# Shear modulus, elastic constant C33 and elastic constant C44 of crystals that contain selenium

Here are 8 crystals that contain selenium with their shear modulus, elastic constant C33 and elastic constant C44. The values come from PBEsol calculations run in the unnamed plane-wave code.

```
crystal,structure,shear modulus (GPa),C33 (GPa),C44 (GPa)
Al2CuAsSe2,I-4m2,31.72,99.46,41.0
Zn2SeO,P-4m2,31.07,98.25,35.5
Mg4BeSe5,I-4,19.23,69.67,26.6
In4GeSb2Se,I-42m,19.86,62.13,26.0
NaSbSe2,R-3m,23.05,53.33,23.2
In2AgBiSe2,I-4m2,13.01,52.73,17.0
Zn5CdTe3Se3,P3m1,20.65,104.67,16.9
Zn5HgTe5Se,P3m1,18.16,97.57,12.9
```

The highest shear modulus belongs to Al2CuAsSe2 (31.72 GPa), the lowest to In2AgBiSe2 (13.01 GPa). As a rule, though with exceptions, the shear modulus is higher where the elastic constant C44 is higher.

Compare Mg4BeSe5 and NaSbSe2: Mg4BeSe5 has an elastic constant C44 of 26.6 GPa and NaSbSe2 one of 23.2 GPa, so Mg4BeSe5 has the higher elastic constant C44. Its shear modulus is lower, though: 19.23 GPa for Mg4BeSe5, 23.05 GPa for NaSbSe2. Look at In2AgBiSe2 and Zn5CdTe3Se3: elastic constant C44 of 17.0 GPa and 16.9 GPa, nearly equal, shear modulus of 13.01 GPa and 20.65 GPa, clearly not.